The table lists the elastic constant C44, density and elastic constant C11 of 10 crystals of space group I-4m2, all calculated with LDA in CP2K.

| crystal | C44 (GPa) | density (g/cm³) | C11 (GPa) |
|---|---|---|---|
| GaIn2Sb2P | 37 | 5.5 | 100.08 |
| Si5Sn | 66 | 3.3 | 167.24 |
| Al2BAs2P | 70 | 3.7 | 178.57 |
| Cd5Se2S3 | 25 | 5.3 | 90.63 |
| GaIn2Bi2P | 29 | 6.8 | 83.23 |
| Al2GaSb3 | 41 | 4.8 | 106.21 |
| GaIn2AsP2 | 46 | 5.0 | 126.92 |
| GaIn2As2P | 45 | 5.3 | 119.03 |
| Sc2AlN3 | 72 | 3.5 | 281.34 |
| Al3AsP2 | 61 | 2.9 | 156.21 |

The elastic constant C11 spans from 83.23 GPa for GaIn2Bi2P to 281.34 GPa for Sc2AlN3. Crystals with a higher elastic constant C44 mostly have a higher elastic constant C11 as well.

GaIn2Bi2P and Cd5Se2S3 go against this tendency. GaIn2Bi2P has the higher elastic constant C44 (29 GPa against 25 GPa), yet its elastic constant C11, 83.23 GPa, is lower than that of Cd5Se2S3, 90.63 GPa. Among the 5 crystals that contain gallium, the elastic constant C11 averages 107.09 GPa. Outside this group the average is 174.80 GPa. Going down the group in the series GaIn2As2P 119.03 GPa, GaIn2Sb2P 100.08 GPa, GaIn2Bi2P 83.23 GPa, the elastic constant C11 decreases at every step.

Because LDA usually underestimates volumes slightly, the densities it gives tend to be slightly high.